The table below lists maximum zone-centre phonon frequency without LO shift, volume per atom and minimum optical phonon frequency for 16 crystals of three elements, all calculated at the PBEsol+D3 level with SIESTA.

```json
[
  {"crystal": "Ba2GeO4 (I4/mmm)", "max. phonon at Γ, no LO shift (cm⁻¹)": 521, "volume per atom (Å³)": 14.669, "min. optical phonon at Γ (cm⁻¹)": 108.64},
  {"crystal": "Ga3SbAs2 (I-4m2)", "max. phonon at Γ, no LO shift (cm⁻¹)": 259, "volume per atom (Å³)": 24.658, "min. optical phonon at Γ (cm⁻¹)": 55.37},
  {"crystal": "BiSbTe3 (R3m)", "max. phonon at Γ, no LO shift (cm⁻¹)": 162, "volume per atom (Å³)": 32.180, "min. optical phonon at Γ (cm⁻¹)": 49.13},
  {"crystal": "Mg3Te2S (I-4m2)", "max. phonon at Γ, no LO shift (cm⁻¹)": 329, "volume per atom (Å³)": 28.763, "min. optical phonon at Γ (cm⁻¹)": 45.76},
  {"crystal": "Cd2PbS3 (I-4m2)", "max. phonon at Γ, no LO shift (cm⁻¹)": 293, "volume per atom (Å³)": 27.049, "min. optical phonon at Γ (cm⁻¹)": 12.72},
  {"crystal": "ZnSnSe2 (R3m)", "max. phonon at Γ, no LO shift (cm⁻¹)": 252, "volume per atom (Å³)": 25.885, "min. optical phonon at Γ (cm⁻¹)": 35.92},
  {"crystal": "Al2SbAs (P3m1)", "max. phonon at Γ, no LO shift (cm⁻¹)": 363, "volume per atom (Å³)": 25.981, "min. optical phonon at Γ (cm⁻¹)": 52.95},
  {"crystal": "GaBAs2 (R3m)", "max. phonon at Γ, no LO shift (cm⁻¹)": 643, "volume per atom (Å³)": 18.110, "min. optical phonon at Γ (cm⁻¹)": 79.13},
  {"crystal": "ZnCdF4 (Cmmm)", "max. phonon at Γ, no LO shift (cm⁻¹)": 504, "volume per atom (Å³)": 13.248, "min. optical phonon at Γ (cm⁻¹)": -66.81},
  {"crystal": "Al2BiSb (R3m)", "max. phonon at Γ, no LO shift (cm⁻¹)": 323, "volume per atom (Å³)": 30.541, "min. optical phonon at Γ (cm⁻¹)": 38.83},
  {"crystal": "Ca2AsCl (R-3m)", "max. phonon at Γ, no LO shift (cm⁻¹)": 248, "volume per atom (Å³)": 24.994, "min. optical phonon at Γ (cm⁻¹)": 106.56},
  {"crystal": "Al2SeS (R3m)", "max. phonon at Γ, no LO shift (cm⁻¹)": 489, "volume per atom (Å³)": 22.770, "min. optical phonon at Γ (cm⁻¹)": 73.25},
  {"crystal": "InCuO2 (R-3m)", "max. phonon at Γ, no LO shift (cm⁻¹)": 659, "volume per atom (Å³)": 13.697, "min. optical phonon at Γ (cm⁻¹)": 114.20},
  {"crystal": "Cd2TeSe (Pmn2_1)", "max. phonon at Γ, no LO shift (cm⁻¹)": 202, "volume per atom (Å³)": 30.300, "min. optical phonon at Γ (cm⁻¹)": 24.00},
  {"crystal": "In2BiSb (R3m)", "max. phonon at Γ, no LO shift (cm⁻¹)": 177, "volume per atom (Å³)": 35.977, "min. optical phonon at Γ (cm⁻¹)": 25.06},
  {"crystal": "Al2PN (Cm)", "max. phonon at Γ, no LO shift (cm⁻¹)": 643, "volume per atom (Å³)": 14.720, "min. optical phonon at Γ (cm⁻¹)": 104.05}
]
```

Among these crystals, In2BiSb has the largest volume per atom (35.977 Å³) and ZnCdF4 the smallest (13.248 Å³). With some exceptions, the crystals whose maximum zone-centre phonon frequency without LO shift is higher show a smaller volume per atom.

For Mg3Te2S and Ca2AsCl, things go the other way: Mg3Te2S leads in maximum zone-centre phonon frequency without LO shift with 329 cm⁻¹ against 248 cm⁻¹, but its volume per atom is larger, at 28.763 Å³ compared with 24.994 Å³. Of the crystals listed, 3 contain bismuth. Their mean volume per atom is 32.899 Å³, while the remaining ones average 21.911 Å³. As a reminder for reading the phonon table: a negative entry marks an imaginary frequency, which shows that the structure is not stable in this form.